Each row is one of 9 films that contain hydrogen. The columns give ionisation energy and band gap. Every value was calculated with PBE, using VASP. The geometries are PBEsol-relaxed.

<table>
<tr><th>crystal</th><th>crystal structure</th><th>film</th><th>ionisation energy (eV)</th><th>band gap (eV)</th></tr>
<tr><td>Mg3H2Cl2F2(100)</td><td>–</td><td>7 Å, F at the surface</td><td>6.69</td><td>4.71</td></tr>
<tr><td>AlHO2(010)</td><td>Pnma</td><td>5.7 Å</td><td>7.20</td><td>4.43</td></tr>
<tr><td>Mg3H2Br2Cl2(100)</td><td>–</td><td>7 Å, Br at the surface</td><td>7.25</td><td>4.23</td></tr>
<tr><td>Mg3H2Cl4(100)</td><td>I4/mmm</td><td>14.6 Å</td><td>7.40</td><td>4.03</td></tr>
<tr><td>Na2HCl(11-20)</td><td>R-3m</td><td>3.7 Å</td><td>4.87</td><td>3.47</td></tr>
<tr><td>BaPbH2Cl2(100)</td><td>–</td><td>9 Å, Pb at the surface</td><td>4.95</td><td>2.23</td></tr>
<tr><td>AlH3(11-20)</td><td>R-3c</td><td>8.8 Å</td><td>6.53</td><td>2.23</td></tr>
<tr><td>InHO2(100)</td><td>Pmn2_1</td><td>9.9 Å</td><td>6.47</td><td>1.75</td></tr>
<tr><td>Y2H2C(11-20)</td><td>P-3m1</td><td>3.6 Å</td><td>2.57</td><td>0.87</td></tr>
</table>

The band gap and the ionisation energy tend to rise together. Crystals with a larger band gap mostly have a higher ionisation energy. Mg3H2Cl2F2(100) and Mg3H2Cl4(100) form an exception. Mg3H2Cl2F2(100) has a larger band gap (4.71 eV against 4.03 eV). Its ionisation energy is lower all the same (6.69 eV against 7.40 eV).

The highest ionisation energy belongs to Mg3H2Cl4(100), at 7.40 eV. The lowest belongs to Y2H2C(11-20), at 2.57 eV. Mean ionisation energy: 7.11 eV for the 3 crystals that contain magnesium, 5.43 eV for all others.